The table lists elastic constant C13, elastic constant C12, longitudinal speed of sound and transverse speed of sound for 9 crystals that contain silicon, calculated with SevenNet-l3i5 in SevenNet.

| crystal | C13 (GPa) | C12 (GPa) | longitudinal speed of sound (km/s) | transverse speed of sound (km/s) |
|---|---|---|---|---|
| Ni4Si3Ge (R3) | 146 | 140 | 5.45 | 2.1 |
| Ni3Pd3Si2Ge (P-6) | 159 | 147 | 5.17 | 2.2 |
| SiGe2Sn (P-4m2) | 51 | 47 | 4.53 | 2.3 |
| HfMoSiC (R3m) | 154 | 115 | 5.53 | 2.8 |
| TiCo6SiGe5 (P6mm) | 117 | 126 | 5.83 | 3.0 |
| Hf2SiGe3N8 (R-3m) | 149 | 183 | 6.41 | 3.0 |
| Ti2Ta5SiC6 (R3m) | 174 | 153 | 5.96 | 3.2 |
| MgZn2SiO5 (P4/nmm) | 126 | 86 | 7.06 | 3.5 |
| SiGe5N8 (R-3m) | 103 | 136 | 8.49 | 5.0 |

Crystals with a higher elastic constant C13 mostly have a higher elastic constant C12 as well. Compare Ni3Pd3Si2Ge with Hf2SiGe3N8. With 159 GPa, Ni3Pd3Si2Ge has the higher elastic constant C13 (against 149 GPa), yet its elastic constant C12 of 147 GPa is lower than the 183 GPa of Hf2SiGe3N8. Elastic constant C12 ranges from 47 GPa for SiGe2Sn to 183 GPa for Hf2SiGe3N8.